Calculations with PBEsol in VASP gave the lattice parameter a, density of states near the Fermi level and formation energy shown below for 7 crystals of space group P-62m that contain lead. The mean atomic mass is given for reference. It comes from the formula, not from the calculations.

| crystal | mean atomic mass (u) | a (Å) | DOS within 0.2 eV of the Fermi level (states/eV per atom) | formation energy (eV/atom) |
|---|---|---|---|---|
| NbCrPb | 117.4 | 7.87 | 0.84 | 0.5712 |
| Li6FePb2 | 56.9 | 8.14 | 0.81 | 0.0546 |
| Li6CoPb2 | 57.2 | 7.98 | 0.66 | 0.0163 |
| Zr3Cu4Pb2 | 104.7 | 6.64 | 0.44 | -0.1251 |
| Li6PtPb2 | 72.3 | 7.75 | 0.24 | -0.3082 |
| Pt6Si2Pb | 159.3 | 6.93 | 0.22 | -0.3216 |
| CaCdPb | 119.9 | 7.70 | 0.21 | -0.4289 |

The lattice parameter a ranges from 6.64 Å for Zr3Cu4Pb2 to 8.14 Å for Li6FePb2. The mean atomic mass and the lattice parameter a tend to move in opposite directions. Where the mean atomic mass is higher, the lattice parameter a is mostly smaller. The tendency does not hold for CaCdPb and Zr3Cu4Pb2. Although CaCdPb has the higher mean atomic mass, 119.9 u against 104.7 u, its lattice parameter a of 7.70 Å is larger than the 6.64 Å of Zr3Cu4Pb2.